### Volume per atom and density of crystals that contain tantalum

For 12 crystals that contain tantalum, the table reports volume per atom and density as obtained from calculations with PBEsol. These calculations were carried out in GPAW 26.7.0. The column of mean atomic masses is derived from the formulas, not from the calculations.

\begin{tabular}{lrrrr}
\hline
crystal & structure & mean atomic mass (u) & volume per atom (Å³) & density (g/cm³) \\
\hline
TiTaV2Si4 & Pmm2 & 55.38 & 14.1 & 6.53 \\
TaGe & I4\_1md & 126.79 & 17.6 & 11.99 \\
Ta2Nb2AsP3 & Pmm2 & 89.44 & 15.9 & 9.34 \\
TaNb2P3 & C2 & 76.61 & 15.5 & 8.19 \\
KBa2Ta3O9 & P-3m1 & 66.71 & 13.3 & 8.32 \\
TaRu2 & cubic Laves & 127.70 & 15.1 & 14.05 \\
TiTa6 & R-3 & 161.94 & 17.5 & 15.34 \\
Ta5MoN6 & Pmm2 & 90.40 & 10.5 & 14.26 \\
ScTaSn2O6 & P4/mmm & 55.93 & 13.1 & 7.08 \\
TaNb5As3P3 & Cm & 80.26 & 16.3 & 8.17 \\
TiTaW5Mo & R3m & 155.50 & 15.8 & 16.36 \\
TiTa2NbC4 & Cm & 68.84 & 10.7 & 10.65 \\
\hline
\end{tabular}

- Crystals with a higher density tend to have a higher mean atomic mass.
- A counterexample is found in KBa2Ta3O9 and TaNb5As3P3. With 8.32 g/cm³ against 8.17 g/cm³, KBa2Ta3O9 has the higher density. With 66.71 u against 80.26 u, its mean atomic mass is still lower than that of TaNb5As3P3.
- In g/cm³, density equals 1.6605 times the mean atomic mass in u divided by the volume per atom in Å³.
- Across the table, the density is highest for TiTaW5Mo and lowest for TiTaV2Si4. The two values are 16.36 g/cm³ and 6.53 g/cm³.